# Calculated values: mean nearest-neighbour distance, formation energy and density of crystals that contain strontium

For 10 crystals that contain strontium, the table gives the mean nearest-neighbour distance, formation energy and density as calculated with PBE+D3 in VASP. The column of mean atomic mass comes from the formula, not from the calculations.

\begin{tabular}{lrrrr}
\hline
crystal & mean nearest-neighbour distance (Å) & formation energy (eV/atom) & density (g/cm³) & mean atomic mass (u) \\
\hline
Sr3Cd (Fm-3m) & 3.742 & -0.026 & 3.9 & 93.8 \\
SrPbAsBr (Pmm2) & 2.873 & -0.881 & 4.3 & 112.4 \\
SrLa2Cu2O6 (I4/mmm) & 2.125 & -2.316 & 6.6 & 53.5 \\
Sr6SnPbO2 (P4/mmm) & 2.781 & -1.545 & 5.4 & 88.4 \\
Sr3In (Fm-3m) & 3.720 & -0.198 & 4.0 & 94.4 \\
SrBiS2F (P4/nmm) & 2.573 & -1.881 & 5.5 & 75.9 \\
Sr3Hg (Fm-3m) & 3.699 & -0.064 & 4.9 & 115.9 \\
Sr2HgP2 (Ibam) & 2.842 & -0.767 & 5.4 & 87.6 \\
Sr2CdP2 (Ibam) & 2.819 & -0.881 & 4.3 & 69.9 \\
Sr2ZnP2 (Ibam) & 2.716 & -0.967 & 4.1 & 60.5 \\
\hline
\end{tabular}

Crystals with a larger mean nearest-neighbour distance tend to have a higher formation energy. One exception is SrPbAsBr, whose mean nearest-neighbour distance (2.873 Å) is larger than that of Sr2HgP2 (2.842 Å) while its formation energy (−0.881 eV/atom) is lower than that of Sr2HgP2 (−0.767 eV/atom). For Sr2ZnP2 2.716 Å, Sr2CdP2 2.819 Å, Sr2HgP2 2.842 Å, where only one element changes down a group, each step increases the mean nearest-neighbour distance. In the table, the largest mean nearest-neighbour distance belongs to Sr3Cd (3.742 Å) and the smallest mean nearest-neighbour distance to SrLa2Cu2O6 (2.125 Å).